The table lists the Young's modulus and mean nearest-neighbour distance of 9 crystals that contain hafnium. All values were calculated with PET-MAD-S 1.6 in UPET.

| crystal | Young's modulus (GPa) | mean nearest-neighbour distance (Å) |
|---|---|---|
| HfSiGe2O8 (Immm) | 332.13 | 1.8456 |
| HfTi2CN2 (C2/c) | 390.48 | 2.1484 |
| Hf2Mo2C3N (R3m) | 328.82 | 2.2056 |
| HfNb5N6 (R32) | 431.69 | 2.2103 |
| ZrHf2NbN4 (Cmmm) | 283.94 | 2.2593 |
| Zr4Hf3N7 (Immm) | 326.65 | 2.2595 |
| ZrHf5Ga2N2 (Cm) | 212.26 | 2.3538 |
| HfTi2WSi4 (Pm) | 240.31 | 2.4773 |
| Ba2HfSe4 (I4/mmm) | 64.99 | 2.7811 |

Among these crystals, the Young's modulus of HfNb5N6 is highest, at 431.69 GPa. The Young's modulus of Ba2HfSe4 is lowest, at 64.99 GPa. In most cases, the Young's modulus is lower where the mean nearest-neighbour distance is larger. This is a tendency, not a rule. One exception is HfNb5N6. It has a larger mean nearest-neighbour distance than HfSiGe2O8 (2.2103 Å against 1.8456 Å), but its Young's modulus is higher (431.69 GPa against 332.13 GPa). Of the crystals listed, 6 contain nitrogen. On average their Young's modulus is 328.97 GPa. The other crystals average 212.48 GPa.